Listed below are the volume per atom and density of 16 crystals with the zinc-blende structure, as calculated with MACE-MPA-0+D3(BJ) in MACE 0.3.16. Mean atomic masses are derived from the formulas and do not come from the calculations.

<table>
<tr><th>crystal</th><th>volume per atom (Å³)</th><th>density (g/cm³)</th><th>mean atomic mass (u)</th></tr>
<tr><td>MgO</td><td>11.9</td><td>2.8</td><td>20</td></tr>
<tr><td>SiC</td><td>10.3</td><td>3.2</td><td>20</td></tr>
<tr><td>ScN</td><td>14.4</td><td>3.4</td><td>29</td></tr>
<tr><td>AlAs</td><td>22.8</td><td>3.7</td><td>51</td></tr>
<tr><td>GaP</td><td>20.2</td><td>4.1</td><td>50</td></tr>
<tr><td>CdS</td><td>25.3</td><td>4.7</td><td>72</td></tr>
<tr><td>BAs</td><td>13.6</td><td>5.2</td><td>43</td></tr>
<tr><td>CdSe</td><td>28.9</td><td>5.5</td><td>96</td></tr>
<tr><td>InSb</td><td>34.8</td><td>5.7</td><td>118</td></tr>
<tr><td>CdTe</td><td>35.1</td><td>5.7</td><td>120</td></tr>
<tr><td>GaN</td><td>11.4</td><td>6.1</td><td>42</td></tr>
<tr><td>CdO</td><td>16.7</td><td>6.4</td><td>64</td></tr>
<tr><td>InN</td><td>15.8</td><td>6.7</td><td>64</td></tr>
<tr><td>SnC</td><td>15.7</td><td>6.9</td><td>65</td></tr>
<tr><td>HgS</td><td>26.1</td><td>7.4</td><td>116</td></tr>
<tr><td>HgTe</td><td>35.4</td><td>7.7</td><td>164</td></tr>
</table>

At the top end of the volume per atom range stands HgTe with 35.4 Å³. The bottom end is SiC with 10.3 Å³. Sorting by volume per atom brings out a trend: the mean atomic mass is mostly higher where the volume per atom is larger, even if not in every case. Against this tendency, AlAs has a larger volume per atom than SnC (22.8 Å³ against 15.7 Å³) but a lower mean atomic mass (51 u against 65 u). A single element is replaced by the next heavier one from the same group in this series, and the volume per atom grows each time: CdO 16.7 Å³, CdS 25.3 Å³, CdSe 28.9 Å³, CdTe 35.1 Å³. Averaged over the 3 crystals that contain nitrogen, the volume per atom is 13.9 Å³, against 22.8 Å³ for the rest.